With UPET 0.3.1, the shear modulus, mean nearest-neighbour distance and elastic constant C33 were computed at the PET-OMat-S level for 9 crystals that contain molybdenum, which are collected in the following table.

```
crystal             shear modulus (GPa)  mean nearest-neighbour distance (Å)  C33 (GPa)
MoSiC2 (P-4m2)                     54.4                                1.935      358.1
NbCrMo2C2 (P3m1)                  112.8                                2.083      398.4
Ti2CrMo5N8 (P3m1)                 185.3                                2.126      679.4
CrMo3N4 (P-3m1)                   192.3                                2.131      682.2
TiMoCS (P-6m2)                    103.1                                2.242      313.0
Ta3Mo3Si2C4 (P3m1)                129.5                                2.247      350.0
Co2NiMo2Si4 (P3m1)                 42.0                                2.346      285.1
TiCuMo (P4/nmm)                    75.9                                2.636      268.5
Al10CoMo (R-3)                     60.2                                2.692      230.2
```

Of all entries, Al10CoMo has the largest mean nearest-neighbour distance, at 2.692 Å, and MoSiC2 the smallest, at 1.935 Å. In general, a higher elastic constant C33 goes with a smaller mean nearest-neighbour distance in this table, although the relation does not hold for every pair. Against this tendency, the mean nearest-neighbour distance of CrMo3N4 (2.131 Å) is larger than that of MoSiC2 (1.935 Å), even though the elastic constant C33 of CrMo3N4 (682.2 GPa) is higher than that of MoSiC2 (358.1 GPa).